Calculated gap between filled and empty levels, maximum atomic spin moment, maximum shift of a host atom and defect formation energy (method PBE, code VASP) are tabulated for 9 point defects in crystals that contain oxygen.

```
crystal    crystal structure                                             defect  gap between filled and empty levels (eV)  max. spin moment of an atom (μB)  max. shift of a host atom (Å)  defect formation energy (eV)
Al3GaO6                  R-3                       Ga vacancy, cell of 39 atoms                                     0.000                             0.275                          0.131                         8.587
SiGeO4                  P2/c                       Si vacancy, cell of 23 atoms                                     0.000                             0.456                          0.148                        13.402
In2O3                   R-3c                       In vacancy, cell of 29 atoms                                     0.000                             0.482                          0.257                         4.460
LiTa2AgO6                 R3                       Ag vacancy, cell of 39 atoms                                     0.000                             0.149                          0.118                         0.343
CuScO2              P6_3/mmc                Cu-on-Sc antisite, cell of 32 atoms                                     0.102                             0.709                          0.035                         7.947
Zr2HfTiO8                 Pm                  Li interstitial, cell of 25 atoms                                     0.106                             0.679                          0.218                         0.427
ZnH2O2                     –                 H vacancy, sheet, cell of 34 atoms                                     0.135                             0.550                          0.127                         2.667
Ti2VGeO8                Cmm2  Ge-on-Ti antisite (site 1 of 2), cell of 24 atoms                                     0.169                             0.927                          0.052                         4.275
SiO2                      C2         Si vacancy (site 3 of 4), cell of 23 atoms                                     0.382                             0.643                          0.779                        14.029
```

A larger gap between filled and empty levels mostly goes with a larger maximum atomic spin moment. Compare the H vacancy in ZnH2O2 and the Cu-on-Sc antisite in CuScO2: gap between filled and empty levels 0.135 eV and 0.102 eV, maximum atomic spin moment 0.550 μB and 0.709 μB. Despite the larger gap between filled and empty levels, the H vacancy in ZnH2O2 has the smaller maximum atomic spin moment.

Defect energies are for neutral defects, with atoms exchanged against the pure elements.